The maximum gap near the Fermi level, substitution energy and distance to the site's neighbours of sulfur-doped crystals that contain nitrogen

The table lists the maximum gap near the Fermi level, substitution energy and distance to the site's neighbours of 13 sulfur-doped crystals that contain nitrogen, calculated with PBEsol in the unnamed code.

```
crystal     crystal structure                            defect  max. gap near the Fermi level (eV)  substitution energy (eV)  mean distance to neighbours (Å)
Sc4AlN5                  I4/m         S-doped, cell of 30 atoms                               0.225                      1.14                             2.40
Ge3N4                   Fd-3m         S-doped, cell of 28 atoms                               0.623                      2.38                             2.32
Sc2InN3                 P-3m1         S-doped, cell of 24 atoms                               0.815                      1.31                             2.42
Sc3Ga2InN6               P3m1         S-doped, cell of 48 atoms                               1.007                      1.59                             2.38
Mg3N2                P6_3/mmc         S-doped, cell of 70 atoms                               1.131                      1.07                             2.34
MgSiN2                   P3m1         S-doped, cell of 36 atoms                               1.270                      2.04                             2.31
B3PC6N2                    P1         S-doped, cell of 48 atoms                               1.410                      4.28                             1.82
Al2InN3                    Cm         S-doped, cell of 36 atoms                               1.443                      2.77                             2.30
Sc2GaIn2N5                 Cm         S-doped, cell of 30 atoms                               1.466                      1.39                             2.49
Ga3AlN4                  P3m1         S-doped, cell of 32 atoms                               1.794                      2.60                             2.27
TiSi2Ge3N8                 Pm         S-doped, cell of 42 atoms                               1.820                      2.46                             2.21
SiGe5N8                    Cc         S-doped, cell of 28 atoms                               2.299                      2.37                             2.29
BN                          –  S-doped, sheet, cell of 32 atoms                               2.994                      4.75                             1.90
```

As a tendency, crystals whose substitution energy is higher have a smaller distance to the site's neighbours. The tendency does not hold for S-doped Sc2GaIn2N5 and S-doped Mg3N2: the substitution energy of S-doped Sc2GaIn2N5 is higher (1.39 eV against 1.07 eV), but its distance to the site's neighbours, 2.49 Å, is larger than that of S-doped Mg3N2, 2.34 Å. No crystal in the table exceeds the distance to the site's neighbours of S-doped Sc2GaIn2N5 (2.49 Å), and none falls below that of S-doped B3PC6N2 (1.82 Å).